Computed effective electron mass and band gap for a set of crystals of three elements

For 11 crystals of three elements we collect here the effective electron mass and band gap, obtained from calculations with SCAN in VASP. All structures were first relaxed with r2SCAN and then used as they were. Only the mean atomic mass is not a calculated quantity here. It is determined by the chemical formula.

```
crystal           electron mass (mₑ)  mean atomic mass (u)  band gap (eV)
LaSc3O6 (Imm2)                  2.12                 36.98            4.1
NbCrO4 (Cmcm)                   0.83                 34.82            2.1
Ge5SnC6 (Cm)                    0.32                 46.16            1.6
ZnGeO3 (R3c)                    0.24                 37.20            2.3
Li2GeF6 (P321)                  0.82                 22.28            7.4
Ag2PtCl6 (Fm-3m)                0.53                 69.28            1.7
YNbO4 (P2/c)                    2.00                 40.97            3.8
Rb2SnAs2 (Ibam)                 0.18                 87.90            1.1
ZrHfO4 (Pc)                     1.99                 55.62            4.4
Mg3SeS2 (Cm)                    0.26                 36.00            3.7
GaInS3 (R3c)                    0.09                 56.14            0.7
```

In this set, no crystal exceeds LaSc3O6 in effective electron mass (2.12 mₑ), and none falls below GaInS3 (0.09 mₑ). There is a general tendency for the effective electron mass to be larger where the band gap is larger. One exception is Li2GeF6: its band gap of 7.4 eV is larger than that of YNbO4 (3.8 eV), but its effective electron mass, 0.82 mₑ, is smaller than the 2.00 mₑ of YNbO4. Averaged over the 5 crystals that contain oxygen, the effective electron mass is 1.44 mₑ, compared with 0.37 mₑ for the remaining ones.